## Crystals of space group Imm2 that contain oxygen: minimum direct gap and formation energy

Using VASP with PBE, minimum direct gap and formation energy were computed for 8 crystals of space group Imm2 that contain oxygen, and these values make up the table below. The mean atomic mass is not a calculated result: it follows directly from the formula.

| crystal | minimum direct gap (eV) | mean atomic mass (u) | formation energy (eV/atom) |
|---|---|---|---|
| ScPb2SbO6 | 2.92 | 68 | −1.87 |
| SrAl2SnO6 | 1.29 | 36 | −2.48 |
| Mg2Zn3O5 | 1.55 | 32 | −1.92 |
| Zn3Sn2O5 | 1.04 | 51 | −1.19 |
| Zn2CdO3 | 0.15 | 49 | −1.28 |
| BaCaHf2O6 | 4.11 | 63 | −3.35 |
| Sr2ScBiO6 | 2.00 | 53 | −2.39 |
| KNa2AuO2 | 0.23 | 52 | −0.82 |

At the top of the range stands BaCaHf2O6, with a minimum direct gap of 4.11 eV. At the bottom stands Zn2CdO3, with 0.15 eV. If the rows are compared pairwise, the one with the higher formation energy usually has the smaller minimum direct gap. Compare ScPb2SbO6 with SrAl2SnO6. With −1.87 eV/atom against −2.48 eV/atom, ScPb2SbO6 has the higher formation energy, and still its minimum direct gap is larger: 2.92 eV against 1.29 eV.